## Table of formation energy and band gap for crystals of space group C2/m

Below are formation energy and band gap of 8 crystals of space group C2/m, all computed with rev-vdW-DF2 using Quantum ESPRESSO.

```json
[
  {"crystal": "Sb2Te2Se", "formation energy (eV/atom)": -0.16, "band gap (eV)": 0.000},
  {"crystal": "WMoTe3Se", "formation energy (eV/atom)": -0.23, "band gap (eV)": 0.664},
  {"crystal": "Zn2TeSe", "formation energy (eV/atom)": -0.23, "band gap (eV)": 0.000},
  {"crystal": "Ga2Se5", "formation energy (eV/atom)": -0.38, "band gap (eV)": 0.959},
  {"crystal": "MoTeSe", "formation energy (eV/atom)": -0.44, "band gap (eV)": 0.675},
  {"crystal": "B3PN2", "formation energy (eV/atom)": -0.57, "band gap (eV)": 0.195},
  {"crystal": "Ta2PdS6", "formation energy (eV/atom)": -0.98, "band gap (eV)": 0.000},
  {"crystal": "Hf3Te2Se2S2", "formation energy (eV/atom)": -1.30, "band gap (eV)": 0.000}
]
```

Across these crystals, the formation energy says little about the band gap.